## Films that contain cadmium: ionisation energy, band gap and electron affinity

Listed are 15 films that contain cadmium together with their ionisation energy, band gap and electron affinity. The values were calculated in CP2K with PBE. The structural parameters on which these values rest were obtained in an earlier relaxation with PBEsol.

| crystal | crystal structure | film | ionisation energy (eV) | band gap (eV) | electron affinity (eV) |
|---|---|---|---|---|---|
| CdPb3Te4(11-20) | R-3m | 11.2 Å | 4.3 | 0.6 | 3.75 |
| Cd2AsBr(11-20) | P3m1 | 4.2 Å | 5.3 | 1.2 | 4.11 |
| Cd2SnTeSe2(11-20) | P3m1 | 4.2 Å | 5.3 | 2.0 | 3.34 |
| HgCdTe2(11-20) | P3m1 | 9.2 Å | 5.1 | 1.3 | 3.89 |
| K2ZnCdBi2(11-20) | P-6m2 | 9.6 Å | 3.8 | 0.6 | 3.12 |
| Cd2PbS3(100) | Imm2 | 6.3 Å | 5.0 | 1.6 | 3.48 |
| Cd5Se2S3(11-20) | R3m | 8.4 Å | 5.9 | 1.6 | 4.25 |
| SrCd2As2(10-11) | P-3m1 | 3.4 Å | 3.9 | 0.8 | 3.09 |
| ZnCdHgS3(11-20) | P3m1 | 6.0 Å | 5.8 | 1.6 | 4.20 |
| MnCd2S3(010) | Imm2 | 18.1 Å | 5.1 | 0.8 | 4.35 |
| Zn2CdTe3(100) | I-4m2 | 6.6 Å | 5.1 | 1.5 | 3.60 |
| ZnCdAsI(11-20) | R3m | 8.9 Å | 5.2 | 1.4 | 3.80 |
| Zn3CdHgS5(11-20) | R3m | 5.9 Å | 6.0 | 2.0 | 4.01 |
| Cd2SnO4(010) | Pbam | 5.0 Å | 5.6 | 0.9 | 4.74 |
| Cd3Hg3TeSe2S3(10-10) | P31m | 6.4 Å | 5.7 | 1.5 | 4.14 |

- A tendency can be seen for the band gap to be larger in those crystals whose ionisation energy is higher.
- Cd2SnO4(010) and Cd2PbS3(100) illustrate that the relation is not strict: Cd2SnO4(010) has the higher ionisation energy of the two (5.6 eV against 5.0 eV), yet the smaller band gap (0.9 eV against 1.6 eV).
- Of all entries, the ionisation energy is highest for Zn3CdHgS5(11-20) and lowest for K2ZnCdBi2(11-20), the values being 6.0 eV and 3.8 eV respectively.